## Volume per atom and minimum optical phonon frequency of crystals that contain silicon

We calculated the volume per atom and minimum optical phonon frequency of 17 crystals that contain silicon with PET-MAD-S 1.6+D3(BJ), using UPET 0.3.1, and the results are collected in the following table.

| crystal | structure | volume per atom (Å³) | min. optical phonon at Γ (cm⁻¹) |
|---|---|---|---|
| Si3C3N8 | R-3m | 6.778 | -532.57 |
| SiGeSn2O8 | Cmmm | 10.197 | 132.71 |
| SiC | P6_3mc | 10.246 | 191.60 |
| TiSi4C5 | R3m | 10.760 | 121.17 |
| Co2SiGe | P2_1 | 10.993 | 123.31 |
| Mg2SiGeN4 | Pc | 11.053 | 189.03 |
| Si4GeSnN8 | Pm | 11.504 | 91.94 |
| SiO2 | I4/mcm | 12.268 | 218.06 |
| RuSi | P2_13 | 12.848 | 135.17 |
| OsSi | P2_13 | 13.194 | 111.14 |
| Si2GeC | I-42d | 14.690 | 163.46 |
| SiPbN2 | R3m | 15.021 | 128.78 |
| SiH | P-3m1 | 16.571 | 397.51 |
| SiS2 | P4_2/nmc | 20.749 | 45.14 |
| SiPbCS | R3m | 21.721 | 86.71 |
| Si3As4 | P31c | 22.843 | 58.91 |
| SiSe2 | Ibam | 28.078 | 51.80 |

Of all entries, SiSe2 shows the largest volume per atom, 28.078 Å³, and Si3C3N8 the smallest, 6.778 Å³. The minimum optical phonon frequency and the volume per atom appear to be unrelated in this table.

As is customary, an imaginary phonon frequency is given in the table as a negative value, which signals that the structure is not stable in its present form.